# Crystals that contain oxygen: band gap and effective hole mass

The following table gives band gap and effective hole mass for 6 crystals that contain oxygen. The values were obtained from PBEsol+D3(BJ) calculations performed with GPAW 26.7.0. The crystal structures had been relaxed beforehand with r2SCAN. The mean atomic mass is not a calculated result but follows directly from the chemical formula.

| crystal | structure | band gap (eV) | hole mass (mₑ) | mean atomic mass (u) |
|---|---|---|---|---|
| ZnIn2SnO6 | R3 | 1.223 | 1.9 | 51.0 |
| ZnSn2O3 | C2/m | 1.285 | 0.8 | 58.5 |
| ZnGe2O3 | C2/m | 1.880 | 1.2 | 43.1 |
| NaCdBO3 | C2/c | 2.052 | 1.6 | 32.4 |
| SrSnO3 | P6_3mc | 2.398 | 2.0 | 50.9 |
| Li8GeSnO8 | Amm2 | 3.250 | 1.5 | 20.8 |

For these crystals, band gap and effective hole mass vary largely independently of one another. The effective hole mass ranges from 0.8 mₑ for ZnSn2O3 to 2.0 mₑ for SrSnO3.